All values in the table were calculated with PBEsol in VASP and give the mean nearest-neighbour distance and net spin moment per atom of 17 films with (100) faces.

| crystal | crystal structure | film | mean nearest-neighbour distance (Å) | net moment per atom (μB) |
|---|---|---|---|---|
| Fe2Co(100) | Fmmm | 5.6 Å | 2.3268 | 2.38 |
| FeCoNi(100) | I4mm | 4.9 Å | 2.3417 | 1.68 |
| Co3Pd(100) | Imm2 | 3.9 Å | 2.3467 | 1.51 |
| Co6Ir(100) | C2/m | 12.4 Å | 2.4200 | 1.46 |
| VMnAs(100) | P4/nmm | 3.6 Å | 2.3792 | 0.85 |
| LiMnAs(100) | P4/nmm | 7.6 Å | 2.3890 | 0.77 |
| NbFeO4(100) | Cmmm | 13.0 Å | 1.9052 | 0.73 |
| AlCo2Ni(100) | I4/mmm | 7.0 Å | 2.4052 | 0.73 |
| SrMnCuAs2(100) | I-4m2 | 6.0 Å | 2.5338 | 0.65 |
| Ni6Pt(100) | C2/m | 15.0 Å | 2.4337 | 0.60 |
| CrSnO4(100) | Cmmm | 13.0 Å | 1.9004 | 0.33 |
| CeZnSbO(100) | P4/nmm | 4.1 Å | 2.4194 | 0.27 |
| NiCu(100) | C2/m | 13.6 Å | 2.4199 | 0.16 |
| CeAuSb2(100) | P4/nmm | 6.6 Å | 2.9215 | 0.14 |
| CoRuSiGe(100) | P2_1 | 13.9 Å | 2.3283 | 0.07 |
| CeFeSi(100) | P4/nmm | 4.0 Å | 2.1752 | 0.00 |
| Cr2AlAs(100) | P2_1 | 4.7 Å | 2.2665 | 0.00 |

Across the table, the mean nearest-neighbour distance gives no clear indication of the net spin moment per atom. With almost equal mean nearest-neighbour distance (2.3467 Å vs. 2.3283 Å), Co3Pd(100) and CoRuSiGe(100) still differ clearly in net spin moment per atom (1.51 μB vs. 0.07 μB). The mean net spin moment per atom is 1.30 μB for the 6 crystals that contain cobalt and 0.41 μB for the others.